For 19 crystals that contain lead, the band gaps were calculated with HSE06@PBE using GPAW 26.7.0, and the results are given below. All structures used here had been relaxed beforehand with PBEsol. Unlike the other columns, the mean atomic mass was obtained from the formula alone.

```
crystal             mean atomic mass (u)  band gap (eV)
SrPb2F6 (P-3m1)                     68.4            6.0
BaZr2PbO6 (I4mm)                    62.3            5.0
Sr2ZrPbO6 (Fm-3m)                   57.0            4.5
CdPbS2O6 (Pm)                       48.0            3.8
PbZrO3 (Amm2)                       69.3            3.6
CaLi2PbO4 (I-42m)                   40.6            3.1
ZrSn2Pb3O9 (Pmm2)                   72.9            3.1
CaPbS2 (R-3m)                       77.8            2.4
Mg3PbTe2Se2 (Cm)                    86.7            2.3
Cd5PbTeS5 (Cm)                      88.1            2.0
CsPbI3 (P4/mbm)                    144.2            1.9
CsNaPb2I6 (P4/mmm)                 133.2            1.7
Ba3PbTe4 (Pm-3m)                   141.2            1.6
BaPbSe2 (P4/mmm)                   125.6            1.5
PtPb4O6 (R-3c)                     101.8            1.3
Sn2PbO3 (P2_1/m)                    82.1            0.7
Pb3Se2S (I4/mmm)                   135.3            0.5
Pb2SeS (P4/mmm)                    131.4            0.5
Pb2TeS (P3m1)                      143.5            0.2
```

- SrPb2F6 had the largest band gap in the table (6.0 eV), and Pb2TeS had the smallest band gap (0.2 eV).
- A larger band gap generally went together with a lower mean atomic mass.
- CsPbI3 was an exception when compared with Sn2PbO3. Its band gap was larger, 1.9 eV against 0.7 eV, and yet its mean atomic mass was higher, 144.2 u against 82.1 u.
- The 4 crystals that contain zirconium had a mean band gap of 4.0 eV, the others one of 2.0 eV.